We calculated the net spin moment per atom, density of states near the Fermi level and mean nearest-neighbour distance of 20 films with (0001) faces with PBEsol as implemented in VASP, and the values are collected in the table.

```
crystal	crystal structure	film	net moment per atom (μB)	DOS within 0.2 eV of the Fermi level (states/eV per atom)	mean nearest-neighbour distance (Å)
Sm(0001)	hcp	8.9 Å	6.54	9.1	3.62
LaSm(0001)	–	12 Å, Sm at the surface	3.53	5.0	3.64
Ni(0001)	–	10 Å, Ni at the surface	0.66	2.0	2.43
NiPt2(0001)	–	13 Å, Pt at the surface	0.50	1.5	2.57
Ni2Cu(0001)	–	12 Å, Cu at the surface	0.34	1.4	2.44
FeCoIr(0001)	–	12 Å, Ir at the surface	1.21	1.3	2.45
Ti6InPb(0001)	–	10 Å, In at the surface	0.26	1.3	2.78
FeCo2(0001)	P-3m1	12.1 Å	1.93	1.3	2.45
CoIrRu(0001)	–	13 Å, Co at the surface	0.60	1.3	2.57
Fe3Ni2(0001)	R-3m	12.1 Å	1.90	1.3	2.34
Ti6SnPb(0001)	–	10 Å, Sn at the surface	0.23	1.3	2.78
Co2Ni(0001)	CdI2 type	12.0 Å	1.33	1.2	2.43
Fe2Co3(0001)	–	10 Å, Fe at the surface	1.88	1.1	2.44
Mn3Sn(0001)	P6_3/mmc	8.5 Å	1.62	1.1	2.52
Co3Ir2(0001)	–	10 Å, Ir at the surface	1.06	1.1	2.44
Co3Mo(0001)	P6_3/mmc	8.1 Å	0.33	1.1	2.43
CoPd(0001)	–	8 Å, Pd at the surface	0.93	1.0	2.42
Co(0001)	hcp	17.8 Å	1.59	0.9	2.41
LiFe6Ge4(0001)	R-3m	19.1 Å	0.89	0.8	2.43
TiCoO3(0001)	R-3	18.4 Å	0.60	0.7	1.89
```

No clear relation between the net spin moment per atom and the density of states near the Fermi level was found in this table.